# A comparison of mean nearest-neighbour distance and maximum zone-centre phonon frequency without LO shift across crystals that contain hafnium

This table summarises the mean nearest-neighbour distance and maximum zone-centre phonon frequency without LO shift of 6 crystals that contain hafnium. The values are not measured but were calculated with RPBE in VASP. The mean atomic mass given in the table is not a result of the calculations but follows directly from the formula.

| crystal | mean atomic mass (u) | mean nearest-neighbour distance (Å) | max. phonon at Γ, no LO shift (cm⁻¹) |
|---|---|---|---|
| Hf2Cd (I4/mmm) | 156.5 | 3.0899 | 144 |
| HfGe (zinc blende) | 125.6 | 2.6641 | 193 |
| HfSi (Cmmm) | 103.3 | 2.7322 | 304 |
| HfC (rock salt) | 95.3 | 2.3361 | 417 |
| HfN (rock salt) | 96.2 | 2.2801 | 474 |
| HfTa3C4 (Pm-3m) | 96.2 | 2.2675 | 638 |

As a rule, though with some exceptions, the crystals with a larger mean nearest-neighbour distance are those with a lower maximum zone-centre phonon frequency without LO shift. HfSi departs from this trend. Its mean nearest-neighbour distance is larger than that of HfGe (2.7322 Å against 2.6641 Å), yet its maximum zone-centre phonon frequency without LO shift is higher (304 cm⁻¹ against 193 cm⁻¹). The maximum zone-centre phonon frequency without LO shift ranges from 144 cm⁻¹ for Hf2Cd to 638 cm⁻¹ for HfTa3C4.